Calculations with EAM in LAMMPS 22 Jul 2025 have given us the density and volume per atom of 9 crystals that contain nickel, which are set out in the table below. Unlike the other columns, the mean atomic mass was not calculated but taken from the formula of each crystal.

| crystal | mean atomic mass (u) | density (g/cm³) | volume per atom (Å³) |
|---|---|---|---|
| Al3Ni5 (Cmmm) | 46.80 | 7.0 | 11.17 |
| AlCoNi6 (P4/mmm) | 54.76 | 7.9 | 11.49 |
| FeNi (Fd-3m) | 57.27 | 9.0 | 10.55 |
| CoNi3 (I4/mmm) | 58.75 | 8.9 | 10.96 |
| NiCu (CsCl type) | 61.12 | 8.4 | 12.11 |
| AlNi2Ag (P3m1) | 63.06 | 7.4 | 14.17 |
| CoNiPd2 (R3m) | 82.62 | 10.4 | 13.18 |
| Ni3Pt (R-3m) | 92.79 | 13.1 | 11.79 |
| NiAgAuPd (Cm) | 117.49 | 13.0 | 15.05 |

The volume per atom ranges from 10.55 Å³ for FeNi up to 15.05 Å³ for NiAgAuPd. The table suggests that a higher mean atomic mass goes, more often than not, with a larger volume per atom. Against this trend, FeNi combines a higher mean atomic mass than Al3Ni5 (57.27 u versus 46.80 u) with a volume per atom that is smaller (10.55 Å³ versus 11.17 Å³).